All entries in the table below, the band gap, ionisation energy and electron affinity of 13 films with (100) faces, are results of calculations with LDA performed in PySCF 2.15.1. The crystal structures had been relaxed beforehand with PBEsol.

```
crystal         crystal structure                    film  band gap (eV)  ionisation energy (eV)  electron affinity (eV)
Al2InAsP2(100)               Imm2                   8.0 Å           1.27                    5.71                   4.446
GePbSeS(100)               Pmn2_1                   8.1 Å           0.77                    4.95                   4.185
In4AsPN2(100)                   –  8 Å, As at the surface           0.87                    5.43                   4.560
Al5As4P(100)                 Imm2                   8.0 Å           1.20                    5.70                   4.498
CdHgS2(100)                Pmn2_1                   8.3 Å           1.31                    6.01                   4.693
Al2InAs2P(100)              I-4m2                   8.1 Å           0.96                    5.28                   4.325
Si4C(100)                   I-4m2                   3.5 Å           0.21                    4.75                   4.543
Ge2SnPb(100)               Pmn2_1                   4.4 Å           0.34                    4.87                   4.531
In2SeS(100)                Pmn2_1                   6.1 Å           0.63                    5.64                   5.014
In4SbPN2(100)                   –  8 Å, Sb at the surface           0.96                    5.26                   4.296
Pb2SeS(100)                Pmn2_1                   6.4 Å           0.50                    4.73                   4.231
In2PN(100)                      –   8 Å, P at the surface           0.82                    5.56                   4.736
PbTe(100)               NiAs type                   8.9 Å           0.51                    4.75                   4.246
```

The ionisation energy spans a range from 4.73 eV for Pb2SeS(100) to 6.01 eV for CdHgS2(100). There is a general tendency for the ionisation energy to be higher where the band gap is larger. Compare In4SbPN2(100) with In2SeS(100). Although In4SbPN2(100) has the larger band gap (0.96 eV versus 0.63 eV), its ionisation energy of 5.26 eV is lower than that of In2SeS(100), which is 5.64 eV. The same kind of deviation appears for Al2InAs2P(100) relative to In2PN(100). Here Al2InAs2P(100) has the larger band gap, 0.96 eV against 0.82 eV, and yet an ionisation energy of 5.28 eV, which is lower than the value of 5.56 eV for In2PN(100). Averaged over the 4 crystals that contain lead, the ionisation energy is 4.83 eV, compared with 5.48 eV for the remaining ones.